Data brief: work function and surface energy of films with (010) faces that contain nitrogen

Calculations with PBEsol in VASP gave the work function and surface energy of 10 films with (010) faces that contain nitrogen, which are listed in the table.

| crystal | crystal structure | film | work function (eV) | surface energy (J/m²) |
|---|---|---|---|---|
| Hf4NbC3N2(010) | Imm2 | 4.5 Å | 2.777 | 1.99 |
| HfTiNbN3(010) | Imm2 | 4.4 Å | 2.842 | 1.58 |
| Zr2HfN3(010) | C2/m | 9.6 Å | 3.075 | 2.96 |
| Nb2CN(010) | Pmmn | 6.6 Å | 3.392 | 1.63 |
| ScAl2In3N6(010) | C2/m | 4.7 Å | 4.884 | 2.43 |
| Ti4CN3(010) | C2/m | 7.5 Å | 3.375 | 3.23 |
| ZrTi2N3(010) | Immm | 4.4 Å | 2.659 | 1.52 |
| Zr2NbCN2(010) | Imm2 | 9.0 Å | 2.786 | 1.60 |
| ZrHfNbN3(010) | Imm2 | 8.9 Å | 2.552 | 1.68 |
| HfTiRuN3(010) | Imm2 | 4.1 Å | 3.740 | 1.56 |

In this set, the work function did not follow the surface energy in any clear way. The surface energy was highest for Ti4CN3(010), with 3.23 J/m², and lowest for ZrTi2N3(010), with 1.52 J/m². The 5 crystals that contain niobium had a mean surface energy of 1.70 J/m². The others had a mean of 2.34 J/m².